Below you'll find 10 point defects in crystals that contain copper with their change in volume per atom, distance to the site's neighbours and density of states near the Fermi level. These are calculated values. The method was PBE, run in the unnamed plane-wave code.

| crystal | crystal structure | defect | change in volume (%) | mean distance to neighbours (Å) | DOS within 0.4 eV of the Fermi level (states/eV per atom) |
|---|---|---|---|---|---|
| Al2CuIr | Cmme | Pb-doped, cell of 32 atoms | 2.98 | 2.828 | 0.15 |
| GaCuS2 | Cm | 25% Mg, −1% biaxial strain in the (10-10) plane | 4.15 | 2.441 | 0.19 |
| MnCu2SnS4 | I-42m | 12.5% Br | 5.17 | 2.827 | 0.25 |
| Cu3AuSn4 | P2/m | In-doped, cell of 32 atoms | −0.17 | 2.800 | 0.36 |
| Cu3PtSn4 | P2/m | 16.7% Zn | 1.87 | 2.764 | 0.39 |
| CuAgAu3Sn3 | Pm | 8.33% Cd | 0.62 | 2.910 | 0.41 |
| Al4CuRu | P4/nmm | Pt-doped, cell of 24 atoms | 0.59 | 2.577 | 0.42 |
| Cu3SbSe4 | I-42m | Br-doped, cell of 32 atoms | 0.80 | 2.716 | 0.44 |
| Zr2Co6Cu6P7 | Pm | 7.14% C | −1.37 | 2.189 | 0.55 |
| Co2Cu3 | R-3m | 25% Ni | −0.29 | 2.522 | 0.86 |

Co2Cu3 with 25% Ni comes out with the highest density of states near the Fermi level, 0.86 states/eV per atom. At the other end is Pb-doped Al2CuIr, with 0.15 states/eV per atom. Crystals with a higher density of states near the Fermi level mostly have a smaller change in volume per atom. It is a tendency, not a strict rule. Br-doped Cu3SbSe4 is one case that doesn't fit. Its density of states near the Fermi level of 0.44 states/eV per atom is higher than the 0.36 states/eV per atom of In-doped Cu3AuSn4. Its change in volume per atom of 0.80 % is larger than the −0.17 % of In-doped Cu3AuSn4.